Crystals of four elements: Poisson's ratio, shear modulus, transverse speed of sound and volume per atom

The Poisson's ratio, shear modulus, transverse speed of sound and volume per atom of 8 crystals of four elements were obtained from PET-OMat-S calculations run in UPET, and the results are tabulated here. Some of these crystals exist only on paper, and calculations of this kind could not show whether all of them can be made.

```
crystal      structure  Poisson's ratio  shear modulus (GPa)  transverse speed of sound (km/s)  volume per atom (Å³)
Mg2Cd2TeSe3         Cm            0.338                 15.1                             1.849                29.996
Al2CuAgTe4         I-4            0.323                 18.6                             1.901                29.681
NbSi3Ge3C          R3m            0.393                 18.4                             2.016                18.669
Cd3CoSeS3         Amm2            0.328                 20.3                             2.063                24.848
Ni3PtSiGe         P3m1            0.384                 48.6                             2.143                12.334
Zn2AlCuSe4       I-42m            0.293                 28.7                             2.426                22.883
Ta4V6GaSi        P-3m1            0.330                 70.4                             2.599                14.976
Ta6VSiC4         P-6m2            0.327                 93.8                             2.709                13.124
```

In most cases, a higher shear modulus went with a smaller volume per atom. One counterexample was Cd3CoSeS3, whose shear modulus of 20.3 GPa was higher than that of NbSi3Ge3C, at 18.4 GPa. Its volume per atom, 24.848 Å³, was nevertheless larger than the 18.669 Å³ found for NbSi3Ge3C.